In the following table I have gathered the net spin moment per atom and mean nearest-neighbour distance of 10 crystals that contain oxygen, which were obtained from PBE calculations carried out in VASP 6.6.1. The column for mean atomic mass follows from the formula alone and is therefore not a calculated result.

```
crystal            net moment per atom (μB)  mean nearest-neighbour distance (Å)  mean atomic mass (u)
GdH3O3 (P6_3/m)                        1.00                                1.187                    30
ZnNiSi2O6 (C2/c)                       0.20                                1.710                    28
TaV3O8 (Cmmm)                          0.33                                1.957                    38
TaVO4 (Cmmm)                           0.33                                2.003                    49
SrV4Mn3O12 (Im-3)                      0.95                                2.011                    32
Hf2TiTaO8 (P-4m2)                      0.05                                2.022                    59
LaFe2BiO6 (R3)                         0.00                                2.047                    56
LaV2AgO6 (P4/mmm)                      0.18                                2.065                    44
Na2LiOs2O6 (R-3)                       0.07                                2.074                    48
La3TiO6 (P3m1)                         0.10                                2.297                    56
```

The two ends of the range of net spin moment per atom are GdH3O3, with the largest net spin moment per atom of 1.00 μB, and LaFe2BiO6, with the smallest net spin moment per atom of 0.00 μB. The net spin moment per atom and the mean atomic mass appear to be inversely linked, since a larger net spin moment per atom generally comes with a lower mean atomic mass in this set. One exception can be seen when comparing TaVO4 with LaV2AgO6. Although TaVO4 has the larger net spin moment per atom (0.33 μB against 0.18 μB), its mean atomic mass of 49 u is higher than that of LaV2AgO6, which is 44 u. The crystals SrV4Mn3O12 and ZnNiSi2O6 break the pattern as well, since SrV4Mn3O12 combines the larger net spin moment per atom of the two (0.95 μB vs. 0.20 μB) with a higher mean atomic mass (32 u vs. 28 u). If the table is split into the 3 crystals that contain lanthanum and the others, the mean net spin moment per atom is 0.09 μB for the first group and 0.42 μB for the second.